The table below lists the work function and density of states near the Fermi level of 16 films with (11-20) faces, calculated with HSE06 in the unnamed plane-wave code. Prior to these calculations, the geometries were relaxed using another method, r2SCAN.

| crystal | crystal structure | film | work function (eV) | DOS within 0.2 eV of the Fermi level (states/eV per atom) |
|---|---|---|---|---|
| Sb3Te2(11-20) | R-3m | 10.5 Å | 4.8 | 0.292 |
| Al3Ni2(11-20) | P-3m1 | 4.0 Å | 4.6 | 0.487 |
| ScInCu(11-20) | P6_3/mmc | 4.5 Å | 4.1 | 0.621 |
| Mo2O3(11-20) | R-3c | 9.3 Å | 4.0 | 0.147 |
| YGaPt2(11-20) | P6_3/mmc | 10.8 Å | 3.9 | 0.383 |
| Sc4GaPt3(11-20) | R-3m | 6.9 Å | 3.7 | 0.443 |
| MoGeO2(11-20) | R-3m | 8.4 Å | 3.6 | 0.163 |
| Ti6NO2(11-20) | P-31m | 10.2 Å | 3.5 | 0.438 |
| TiV2C2(11-20) | R-3m | 7.3 Å | 3.5 | 0.350 |
| MgSc2N(11-20) | P6_3/mmc | 4.8 Å | 3.3 | 0.727 |
| Hf2AlN(11-20) | P6_3/mmc | 7.9 Å | 3.2 | 0.396 |
| Zr2S(11-20) | CdI2 type | 10.6 Å | 3.2 | 0.471 |
| SrPt2Si(11-20) | P6_222 | 4.1 Å | 3.1 | 0.276 |
| SrPdP(11-20) | P6_3/mmc | 6.1 Å | 3.1 | 0.427 |
| BaPdAs(11-20) | P-6m2 | 6.5 Å | 2.9 | 0.441 |
| YZrN2(11-20) | R-3m | 13.2 Å | 2.1 | 0.288 |

The largest work function in the table is found for Sb3Te2(11-20) (4.8 eV), and the smallest work function for YZrN2(11-20) (2.1 eV). Within this table, density of states near the Fermi level cannot be predicted from work function in any evident way. Of the crystals listed, 4 contain nitrogen. Their mean work function is 3.0 eV, against 3.7 eV for the remainder.